### Calculated ionisation energy, electron affinity and band gap of films with (110) faces

For 13 films with (110) faces, the ionisation energy, electron affinity and band gap were calculated with LDA, using Quantum ESPRESSO 7.5, and are listed below. The crystal structures were relaxed beforehand with PBE.

```
crystal        crystal structure                    film  ionisation energy (eV)  electron affinity (eV)  band gap (eV)
SiO2(110)                 C222_1                   4.4 Å                    8.62                     3.3          5.334
Sc2Si2O7(110)               C2/m                   5.1 Å                    7.23                     3.8          3.477
Cd2SeS(110)                    –   9 Å, S at the surface                    6.06                     4.9          1.159
Al3PN2(110)               Cmc2_1                  15.1 Å                    5.89                     3.6          2.261
GaInN2(110)                I-42d                   6.8 Å                    5.74                     5.0          0.774
InN(110)             zinc blende                   7.1 Å                    5.63                     5.0          0.580
CdTe(110)            zinc blende                  11.7 Å                    5.46                     4.4          1.079
InP(110)             zinc blende                   6.3 Å                    5.41                     4.8          0.616
ZnTe(110)            zinc blende                  13.1 Å                    5.40                     4.0          1.375
SiC(110)             zinc blende         6.2 Å, H-capped                    5.33                     2.9          2.388
InAs(110)                      –  9 Å, As at the surface                    5.11                     4.4          0.662
PbSe(110)              rock salt                  19.8 Å                    4.79                     4.6          0.202
LaH3(110)                  Fm-3m                   7.9 Å                    3.13                     2.2          0.913
```

Crystals with a larger band gap tend to have a smaller electron affinity. Compared with LaH3(110), Sc2Si2O7(110) has a larger band gap (3.477 eV against 0.913 eV) but an electron affinity that is larger (3.8 eV against 2.2 eV). This pair runs against the tendency. The band gap ranges from 0.202 eV for PbSe(110) to 5.334 eV for SiO2(110). Averaged over the 3 crystals that contain silicon, the band gap is 3.733 eV. For the remaining crystals it is 0.962 eV.